**Calculated density and volume per atom for crystals of two elements**

For 6 crystals of two elements, the density and volume per atom were calculated at the PBE level in VASP. The results are tabulated below. It was taken into account that PBE usually overestimates volumes slightly, which makes densities slightly too low.

```
crystal    structure  density (g/cm³)  volume per atom (Å³)
CoSi              P1              6.6                 10.87
NiCu2       P6_3/mmc              8.9                 11.51
PbO2            Cmce             10.0                 13.30
GaP3      Cu3Au type              4.2                 15.92
MnAl2       fluorite              3.8                 15.97
LiTi     zinc blende              2.2                 20.63
```

The upper end of the volume per atom range was 20.63 Å³, for LiTi. The lower end was 10.87 Å³, for CoSi. Crystals with a higher density generally had a smaller volume per atom. PbO2 and CoSi went against this trend. PbO2 had the higher density of the two (10.0 g/cm³ against 6.6 g/cm³), yet its volume per atom was larger: 13.30 Å³ against 10.87 Å³. PbO2 was the denser of the two even though its volume per atom was larger. Its atoms were heavier on average, 79.73 u against 43.51 u for CoSi, and since density is mean atomic mass over volume per atom, this accounted for the difference.